On the transverse speed of sound and longitudinal speed of sound of crystals of three elements

We consider here 10 crystals of three elements, whose transverse speed of sound and longitudinal speed of sound were computed with HSEsol in the unnamed code and are listed in the table that follows. The mean atomic mass is not a result of the calculations but follows directly from the chemical formula.

| crystal | structure | mean atomic mass (u) | transverse speed of sound (km/s) | longitudinal speed of sound (km/s) |
|---|---|---|---|---|
| SrNiBr6 | R-3m | 78.2 | 1.22 | 2.2 |
| InAuSn | half-Heusler | 143.5 | 1.40 | 3.2 |
| SrNiF6 | R-3m | 32.5 | 2.41 | 4.7 |
| HfZn3Al3 | R-3m | 65.1 | 3.07 | 5.2 |
| Y3ZnN | Pm-3m | 69.2 | 3.58 | 5.8 |
| YInO3 | R3c | 50.3 | 3.21 | 6.3 |
| WSiGe | I4mm | 94.9 | 4.19 | 6.6 |
| ZrTaC2 | P-3m1 | 74.0 | 4.63 | 7.6 |
| CrMoP2 | P-3m1 | 52.5 | 5.09 | 8.4 |
| CrMoP2 | P-6m2 | 52.5 | 5.09 | 8.4 |

On the whole, crystals with a higher transverse speed of sound also have a higher longitudinal speed of sound, though the tendency is not without exceptions. Compare Y3ZnN with YInO3. With 3.58 km/s against 3.21 km/s, Y3ZnN has a higher transverse speed of sound, yet its longitudinal speed of sound of 5.8 km/s is lower than the 6.3 km/s of YInO3.